Calculated lattice parameter a and density for crystals of space group R3m that contain tellurium

For 12 crystals of space group R3m that contain tellurium, the lattice parameter a and density were calculated with rVV10 using VASP 6.6.1, and the results are given below. The mean atomic mass is taken from the formula, so it is not an output of the calculations.

| crystal | a (Å) | mean atomic mass (u) | density (g/cm³) |
|---|---|---|---|
| GeSb2Te2Se2 | 4.23 | 104.2 | 5.7 |
| ZnSnTeSe | 4.18 | 97.7 | 5.4 |
| InTe | 4.42 | 121.2 | 5.4 |
| InSbTe2Se | 4.29 | 114.2 | 6.0 |
| GeBi2Te2S2 | 4.22 | 115.7 | 6.5 |
| InBiTe2Se | 4.34 | 131.6 | 6.7 |
| InBiTe3 | 4.44 | 141.3 | 6.8 |
| GeSb2Te3Se | 4.30 | 111.1 | 5.9 |
| GeSb2Te2S2 | 4.15 | 90.8 | 5.3 |
| GeBi2Te4 | 4.43 | 143.0 | 6.9 |
| ScInTe2Se | 4.17 | 98.8 | 5.5 |
| Sc2GeTe4 | 4.15 | 96.1 | 5.2 |

Crystals with a higher mean atomic mass mostly have a larger lattice parameter a as well. Compared with GeSb2Te3Se, GeBi2Te2S2 has a higher mean atomic mass (115.7 u against 111.1 u) but a smaller lattice parameter a (4.22 Å against 4.30 Å), which runs against the trend. Grouping the crystals shows that the 4 which contain bismuth reach a mean lattice parameter a of 4.36 Å, against 4.24 Å for the others.